**Computed band gap, electron affinity and ionisation energy for films with (11-20) faces**

The table below lists the band gap, electron affinity and ionisation energy of 13 films with (11-20) faces, as calculated with PBE in VASP 6.6.1. The structures used here were relaxed beforehand with PBEsol.

| crystal | crystal structure | film | band gap (eV) | electron affinity (eV) | ionisation energy (eV) |
|---|---|---|---|---|---|
| ZnSiP2(11-20) | P3m1 | 7.5 Å | 0.5 | 4.652 | 5.158 |
| ScAl2P3(11-20) | P-6m2 | 3.6 Å | 0.5 | 4.602 | 5.113 |
| CdSiN2(11-20) | R3m | 9.4 Å | 0.4 | 4.591 | 4.985 |
| LiNbO3(11-20) | R3c | 10.3 Å | 3.1 | 3.822 | 6.926 |
| GaAlAs2(11-20) | R3m | 4.0 Å | 1.7 | 3.707 | 5.399 |
| Zn2Cd3Se2S3(11-20) | R3m | 4.1 Å | 2.2 | 3.650 | 5.867 |
| CaAl2Si2(11-20) | – | 8 Å, Ca at the surface | 0.4 | 3.491 | 3.883 |
| AgBiS2(11-20) | R-3m | 4.0 Å | 1.3 | 3.349 | 4.679 |
| SnPbSeS(11-20) | R3m | 4.2 Å | 1.3 | 3.309 | 4.655 |
| Zn2SeS(11-20) | R3m | 3.9 Å | 2.7 | 3.221 | 5.884 |
| Li4PCl(11-20) | R-3m | 6.3 Å | 1.2 | 2.754 | 3.990 |
| BN(11-20) | wurtzite | 7.6 Å | 4.0 | 2.649 | 6.614 |
| Ca2IN(11-20) | R-3m | 7.5 Å | 1.3 | 2.090 | 3.434 |

The table shows a tendency for band gap and ionisation energy to increase together, though not without exceptions. One departure from the trend concerns Ca2IN(11-20) and CdSiN2(11-20). With a band gap of 1.3 eV, Ca2IN(11-20) lies above CdSiN2(11-20) at 0.4 eV, but its ionisation energy, 3.434 eV, is lower than that of CdSiN2(11-20), 4.985 eV. For the 3 entries that contain silicon, the mean band gap amounts to 0.4 eV, as against 1.9 eV for the remainder.